### Crystals of two elements: elastic constant C13 and minimum optical phonon frequency

This table covers 10 crystals of two elements. Listed are elastic constant C13 and minimum optical phonon frequency, calculated at the AM05 level with SIESTA 5.4.2.

```
crystal	C13 (GPa)	min. optical phonon at Γ (cm⁻¹)
NaAg2 (P6/mmm)	18.93	-59.8
NaIn2 (P6/mmm)	21.89	35.4
GaAs (wurtzite)	27.22	55.8
InP (wurtzite)	33.92	52.1
NaAu2 (P6/mmm)	37.40	10.4
NiSb (NiAs type)	92.78	137.6
AlN (wurtzite)	104.69	234.8
NbN (WC type)	144.11	528.8
TaN (WC type)	158.80	535.4
WN (WC type)	284.61	482.7
```

Of all entries, WN shows the highest elastic constant C13 and NaAg2 the lowest: 284.61 GPa against 18.93 GPa. Elastic constant C13 generally follows minimum optical phonon frequency: crystals whose minimum optical phonon frequency is higher mostly have a higher elastic constant C13. The tendency does not hold for GaAs and NaAu2. With minimum optical phonon frequency values of 55.8 cm⁻¹ and 10.4 cm⁻¹, the elastic constant C13 of GaAs is lower: 27.22 GPa against 37.40 GPa. The 4 entries that contain nitrogen have an average elastic constant C13 of 173.05 GPa, compared with 38.69 GPa for all other entries.

Read negative frequencies in the table as imaginary modes. A structure with an imaginary mode is not stable in the form listed.